## Table of lattice parameter a and formation energy for crystals of space group F-43m that contain oxygen

Calculations with HSE06 in VASP supply the lattice parameter a and formation energy of the 13 crystals of space group F-43m that contain oxygen shown below. Calculations of this kind do not show whether all of these crystals can be made, and some of them exist only on paper.

```
crystal,a (Å),formation energy (eV/atom)
Ag4WMoO8,9.4110,-1.2420
SiPb6O8,10.6797,-1.4863
SiGe6O8,9.8985,-1.4910
SiSn6O8,10.3738,-1.5855
SiPbO4,8.2945,-1.5968
SnSiO4,8.0951,-2.1199
Li6PIO5,8.3984,-2.2171
Li6PBrO5,8.2747,-2.2866
Li6PClO5,8.2122,-2.3137
TiSiO4,7.8703,-3.0867
ZrSiO4,8.2260,-3.1946
HfSiO4,8.1753,-3.2431
BaCaScTaO6,8.1249,-3.2873
```

The largest lattice parameter a in the table belongs to SiPb6O8 (10.6797 Å). The smallest is that of TiSiO4 (7.8703 Å). A tendency is apparent: the formation energy is mostly higher in those crystals where the lattice parameter a is larger. An exception is found in ZrSiO4 and SnSiO4. The lattice parameter a of ZrSiO4 is larger (8.2260 Å against 8.0951 Å), but its formation energy, at −3.1946 eV/atom, is lower than that of SnSiO4, at −2.1199 eV/atom. A similar lattice parameter a, 8.0951 Å for SnSiO4 and 8.1753 Å for HfSiO4, is accompanied here by a distinct difference in formation energy, −2.1199 eV/atom as compared with −3.2431 eV/atom. A steady rise in the lattice parameter a is seen as one element moves down its group: SiGe6O8 9.8985 Å, SiSn6O8 10.3738 Å, SiPb6O8 10.6797 Å.